Computed density and mean nearest-neighbour distance across crystals of space group Pmmm that contain fluorine

Calculations with PBEsol in GPAW 26.7.0 gave the density and mean nearest-neighbour distance of 8 crystals of space group Pmmm that contain fluorine, which are listed here.

```
crystal   density (g/cm³)  mean nearest-neighbour distance (Å)
CdPbH3F3            4.412                                 2.02
CdSiH3F3            3.007                                 1.73
Ti2NClF2            3.842                                 2.07
HfTeHF              6.158                                 2.18
CdSnH3F3            3.616                                 1.94
CdGeH3F3            3.526                                 1.82
Ti2BrNF2            4.488                                 2.09
Ti2INF2             4.971                                 2.13
```

The mean nearest-neighbour distance is mostly larger where the density is higher, though not in every case. The tendency does not hold for CdPbH3F3 and Ti2NClF2. Although CdPbH3F3 has the higher density, 4.412 g/cm³ compared with 3.842 g/cm³, its mean nearest-neighbour distance of 2.02 Å is smaller than the 2.07 Å of Ti2NClF2.

HfTeHF shows the largest mean nearest-neighbour distance, 2.18 Å, while CdSiH3F3 shows the smallest mean nearest-neighbour distance, 1.73 Å. In the series CdSiH3F3 1.73 Å, CdGeH3F3 1.82 Å, CdSnH3F3 1.94 Å, CdPbH3F3 2.02 Å, one element is replaced by the next one down its group, and the mean nearest-neighbour distance rises at each step.

Whether every crystal listed here can be synthesized is not shown by calculations of this kind. Some are known only as hypothetical structures.